Below: band gap and volume per atom for 11 crystals that contain carbon, as calculated with PBE+D3 in Quantum ESPRESSO 7.5.

| crystal | structure | band gap (eV) | volume per atom (Å³) |
|---|---|---|---|
| BC2N | Pmm2 | 1.7 | 5.877 |
| MgCO3 | R-3c | 5.0 | 9.501 |
| ZnCO3 | R-3c | 3.7 | 9.611 |
| NaZnCO3F | P-6m2 | 1.9 | 11.620 |
| CdCO3 | R-3c | 2.7 | 11.827 |
| Ge2CO2 | I-4m2 | 1.5 | 12.393 |
| KZnCO3F | P-6m2 | 1.3 | 12.890 |
| SiSnC2 | P-4m2 | 1.1 | 13.033 |
| RbZnCO3F | P-6m2 | 0.9 | 13.798 |
| SiPbC2 | P-4m2 | 1.0 | 13.880 |
| Sn5C3 | P-43m | 0.0 | 20.692 |

In most cases, a crystal with a larger volume per atom showed a smaller band gap. ZnCO3 and BC2N were one exception. Although ZnCO3 had the larger volume per atom (9.611 Å³, against 5.877 Å³ for BC2N), its band gap of 3.7 eV was larger than the 1.7 eV of BC2N. Series: NaZnCO3F 1.9 eV, KZnCO3F 1.3 eV, RbZnCO3F 0.9 eV. Down the group, the band gap fell at each step. The largest band gap in the table was found for MgCO3, at 5.0 eV. The smallest band gap was that of Sn5C3, at 0.0 eV.